Listed here are 8 crystals of space group Pmmm that contain rhodium together with their density, formation energy and lattice parameter a, as calculated in VASP at the PBEsol level.

\begin{tabular}{lrrr}
\hline
crystal & density (g/cm³) & formation energy (eV/atom) & a (Å) \\
\hline
NbCoAgRh & 10.685 & -0.05 & 3.537 \\
AlFeNiRh & 8.250 & -0.38 & 3.319 \\
AlCoRh & 6.739 & -0.02 & 2.754 \\
AlFePtRh & 11.704 & -0.54 & 3.384 \\
AlFePdRh & 9.077 & -0.47 & 2.909 \\
FeCoPtRh & 13.455 & -0.07 & 3.631 \\
Ti2GaRh & 7.571 & -0.61 & 2.893 \\
Al4CoNi2Rh & 6.687 & -0.75 & 2.886 \\
\hline
\end{tabular}

The density ranges from 6.687 g/cm³ for Al4CoNi2Rh to 13.455 g/cm³ for FeCoPtRh. As a rule, though not always, a larger lattice parameter a comes with a higher density. NbCoAgRh and AlFePtRh run against this trend. The lattice parameter a of NbCoAgRh is larger (3.537 Å versus 3.384 Å), while its density is lower (10.685 g/cm³ versus 11.704 g/cm³). The 4 crystals that contain iron have a mean density of 10.622 g/cm³. For the remainder the mean is 7.921 g/cm³.